**Calculated formation energy, band gap and volume per atom for crystals that contain hydrogen**

The table below lists the formation energy, band gap and volume per atom of 13 crystals that contain hydrogen, calculated with PBE+D3(BJ) in Quantum ESPRESSO. The PBE+D3(BJ) band gaps were expected to be somewhat smaller than measured ones, as is usual for this method.

| crystal | formation energy (eV/atom) | band gap (eV) | volume per atom (Å³) |
|---|---|---|---|
| CdH2O2 (P3m1) | -0.88 | 1.26 | 10.62 |
| Ba2HgSnH8 (P4mm) | -0.14 | 0.00 | 14.09 |
| NaHS (R3m) | -0.79 | 3.34 | 16.32 |
| Li5PH2 (P4/mmm) | -0.50 | 0.72 | 12.51 |
| Ca2H2BrCl (P4mm) | -1.60 | 3.98 | 17.50 |
| LiPH2O2 (C2/m) | -1.39 | 5.24 | 12.06 |
| Ba2SnPbH8 (P4mm) | -0.18 | 0.19 | 15.25 |
| LiHN2O6 (R32) | 0.92 | 0.00 | 9.48 |
| K5PH2 (P4/mmm) | -0.17 | 0.62 | 30.20 |
| Ba2SrSnH8 (P4mm) | -0.36 | 0.00 | 15.26 |
| Ba2H3NO6 (P-62m) | -1.62 | 2.79 | 13.39 |
| Sr2H3NO6 (P-62m) | -1.66 | 2.86 | 11.27 |
| AlHO2 (Pnnm) | -2.32 | 6.08 | 7.00 |

Crystals with a higher formation energy generally had a smaller band gap. Against the tendency, LiPH2O2 shows a higher formation energy than Sr2H3NO6 (-1.39 eV/atom vs. -1.66 eV/atom), while its band gap is larger (5.24 eV vs. 2.86 eV). Of the entries, 3 contain tin. Their mean band gap was 0.06 eV, against 2.69 eV for the others.